Point defects in crystals that contain oxygen: change in volume per atom and gap between filled and empty levels

The table lists change in volume per atom and gap between filled and empty levels for 7 point defects in crystals that contain oxygen. All values were calculated with PBE in VASP 6.6.1.

```json
[
  {"crystal": "Ca2SiCO6", "crystal structure": "R32", "defect": "Mg-doped, cell of 40 atoms", "change in volume (%)": -3.0, "gap between filled and empty levels (eV)": 3.731},
  {"crystal": "ZrHfO4", "crystal structure": "P-4m2", "defect": "F-doped, cell of 24 atoms", "change in volume (%)": 0.7, "gap between filled and empty levels (eV)": 0.000},
  {"crystal": "LiCdPO4", "crystal structure": "C2", "defect": "Ag-doped, +1.6% biaxial strain in the (110) plane, cell of 35 atoms", "change in volume (%)": -0.2, "gap between filled and empty levels (eV)": 0.379},
  {"crystal": "CeO2", "crystal structure": "I4/mmm", "defect": "N-doped, +1.6% biaxial strain in the (001) plane, cell of 24 atoms", "change in volume (%)": -0.3, "gap between filled and empty levels (eV)": 0.359},
  {"crystal": "ScGaIn2O6", "crystal structure": "R3", "defect": "Hf-doped, cell of 40 atoms", "change in volume (%)": 1.4, "gap between filled and empty levels (eV)": 0.000},
  {"crystal": "Zr2HfSiO8", "crystal structure": "Cmmm", "defect": "Nb-doped, cell of 48 atoms", "change in volume (%)": -0.3, "gap between filled and empty levels (eV)": 0.712},
  {"crystal": "MgZn5O6", "crystal structure": "Cm", "defect": "Cu-doped, cell of 24 atoms", "change in volume (%)": -0.1, "gap between filled and empty levels (eV)": 0.000}
]
```

Sorting by gap between filled and empty levels roughly reverses the order by change in volume per atom. The crystals with a larger gap between filled and empty levels mostly show a smaller change in volume per atom. Ag-doped LiCdPO4 and N-doped CeO2 form an exception. Ag-doped LiCdPO4 has a larger gap between filled and empty levels (0.379 eV against 0.359 eV). Its change in volume per atom is larger all the same (−0.2 % against −0.3 %).